For 10 crystals of space group R3m, band gap and effective hole mass were calculated with PBE in VASP. The table sums up what came out.

| crystal | band gap (eV) | hole mass (mₑ) |
|---|---|---|
| CsLiNb2O6 | 2.974 | 1.841 |
| TiZnCS | 0.522 | 1.040 |
| ScB4N5 | 1.308 | 0.743 |
| Mg2Zn5CdS8 | 1.706 | 0.648 |
| Cd3PbTe4 | 0.877 | 0.639 |
| AlGa3InN5 | 0.792 | 0.513 |
| Mg4CdTe5 | 1.608 | 0.384 |
| Al3InP4 | 1.229 | 0.342 |
| AlGa4P5 | 1.624 | 0.225 |
| SnC | 0.680 | 0.168 |

CsLiNb2O6 comes out on top for effective hole mass with 1.841 mₑ, while SnC sits at the bottom with 0.168 mₑ. We could not find any clear link between effective hole mass and band gap in these results.